# Point defects in crystals that contain oxygen compared by gap between filled and empty levels and distance to the site's neighbours

Below are gap between filled and empty levels and distance to the site's neighbours of 9 point defects in crystals that contain oxygen, calculated with r2SCAN using the unnamed plane-wave code.

```
crystal  crystal structure                             defect  gap between filled and empty levels (eV)  mean distance to neighbours (Å)
BaCu2O2           I4_1/amd         Se-doped, cell of 30 atoms                                       1.7                           2.2477
BiFeO3                 R3c         Hf-doped, cell of 30 atoms                                       0.0                           2.0813
LiTaO3                 R3c                           12.5% Ga                                       0.7                           1.9714
In2O3                  R3m         Ce-doped, cell of 35 atoms                                       0.0                           2.1774
Ca2SiO4             I4/mmm          S-doped, cell of 35 atoms                                       4.3                           2.1639
Al2O3                 R-3c         Ga-doped, cell of 40 atoms                                       6.7                           1.9746
ZnMoO4                   –  Li-doped, sheet, cell of 36 atoms                                       0.0                           2.0308
GeO2                rutile                             25% Pb                                       1.2                           2.1004
Nb2O5                 C2/c         Sc-doped, cell of 28 atoms                                       0.7                           2.0929
```

Se-doped BaCu2O2 tops the table in distance to the site's neighbours with 2.2477 Å, while LiTaO3 with 12.5% Ga sits at the bottom with 1.9714 Å. In this set, the gap between filled and empty levels shows no clear trend with the distance to the site's neighbours. The distance to the site's neighbours of LiTaO3 with 12.5% Ga and Ga-doped Al2O3 is nearly the same, 1.9714 Å vs 1.9746 Å, while the gap between filled and empty levels is 0.7 eV vs 6.7 eV.